Table of mean nearest-neighbour distance and density for crystals of four elements

Calculations with PBEsol in GPAW gave the mean nearest-neighbour distance and density of 15 crystals of four elements, which are collected in this table. The column of mean atomic mass was derived from the formulas alone. These calculations did not establish that all of the crystals can be made. Some of them have been described only on paper.

```
crystal      structure  mean nearest-neighbour distance (Å)  density (g/cm³)  mean atomic mass (u)
NaSr2SiBr         P4mm                                 2.97              2.4                  61.2
Sc2Cu2SeS3          C2                                 2.34              3.9                  49.0
CsSnI2Br          Pmmm                                 3.22              4.6                 117.1
Al8CoCu2Rh        P422                                 2.47              4.8                  42.1
MgCdHgSe3         P3m1                                 2.61              5.7                  95.7
AlBBiAs            R3m                                 2.25              6.1                  80.4
NbVPC              R3m                                 2.20              6.3                  46.7
InTlB2O6           R-3                                 1.55              6.6                  43.7
CoPdSi2Ge2        R-3m                                 2.37              6.7                  61.1
BaTi2PbO6         I4mm                                 2.04              7.0                  53.6
Hf2TiNbO8         Pmmm                                 2.02              7.3                  52.1
InTlTeSe          Ima2                                 2.88              7.5                 131.4
CuAuBi2S4           Pm                                 2.45              7.5                 100.8
Ti2Nb3WN6         P3m1                                 2.13              8.9                  53.5
NiAg10PdSn4       Fmm2                                 2.81             10.2                 107.4
```

Where the mean nearest-neighbour distance was larger, the mean atomic mass was usually higher too. Al8CoCu2Rh and BaTi2PbO6 went against this. With a mean nearest-neighbour distance of 2.47 Å, Al8CoCu2Rh exceeded BaTi2PbO6, at 2.04 Å, yet the mean atomic mass of Al8CoCu2Rh was 42.1 u and thus lower than the 53.6 u of BaTi2PbO6. For Al8CoCu2Rh the mean nearest-neighbour distance was 2.47 Å and the mean atomic mass 42.1 u. For CuAuBi2S4 the mean nearest-neighbour distance was almost the same, 2.45 Å, while the mean atomic mass was clearly different, 100.8 u.